In the following table you will find 10 crystals that contain lanthanum together with their effective electron mass and Young's modulus. All of these numbers were calculated with r2SCAN in the unnamed plane-wave code.

| crystal | structure | electron mass (mₑ) | Young's modulus (GPa) |
|---|---|---|---|
| LaSc2S4I | P4/mmm | 0.8 | 44 |
| LaSc2S4Br | P4/mmm | 0.7 | 46 |
| LaScIn2O6 | P-6m2 | 0.3 | 61 |
| La2AsClF2 | P4mm | 0.3 | 91 |
| LaGa2Ag3O6 | C2/m | 0.4 | 103 |
| LaTaO4 | P2/c | 1.6 | 166 |
| KLaHf2O6 | Fm-3m | 3.7 | 259 |
| LaYGa2O6 | P4/mmm | 0.6 | 288 |
| LaAlO3 | cubic perovskite | 0.6 | 352 |
| LaYAl2O6 | P4/mmm | 0.5 | 358 |

As far as this table goes, the Young's modulus does not follow the effective electron mass in any recognisable way.